The table lists the density and formation energy of 10 crystals of four elements, calculated with MACE-MPA-0+D3(BJ) in MACE. The mean atomic mass was not a calculated result but followed from the formula.

```
crystal            density (g/cm³)  mean atomic mass (u)  formation energy (eV/atom)
Mn2CuAsSe4 (Cm)               5.17                 70.53                       -0.23
Y2GaInN4 (R3m)                6.80                 52.30                       -0.87
Sr2TaGaN4 (P4mm)              6.66                 60.24                       -1.04
BaYbPI (R3m)                  5.85                117.06                       -1.64
TiSnPb2O6 (P4mm)              8.39                 67.70                       -2.07
K2TaNbO6 (P4/mmm)             5.73                 44.80                       -2.77
TiTaGaO6 (P4_2nm)             6.71                 43.84                       -2.82
ZrTi2GeO8 (Cm)                4.42                 32.30                       -2.91
Zr2HfSiO8 (P-4m2)             6.57                 43.08                       -3.16
Y2TaNbO8 (C222)               5.33                 48.30                       -3.28
```

Crystals with a higher mean atomic mass mostly had a higher formation energy as well. One exception was BaYbPI: its mean atomic mass was higher than that of Y2GaInN4 (117.06 u against 52.30 u), yet its formation energy was lower (-1.64 eV/atom against -0.87 eV/atom). The tendency also failed for Y2TaNbO8 and TiTaGaO6. Here Y2TaNbO8 was the crystal with the higher mean atomic mass, 48.30 u compared with 43.84 u, and still its formation energy was lower than that of TiTaGaO6: -3.28 eV/atom against -2.82 eV/atom. For the crystals that contain oxygen, 6 in all, the mean formation energy came to -2.83 eV/atom. The others averaged -0.94 eV/atom. Of all entries, the formation energy was highest for Mn2CuAsSe4 (-0.23 eV/atom) and lowest for Y2TaNbO8 (-3.28 eV/atom).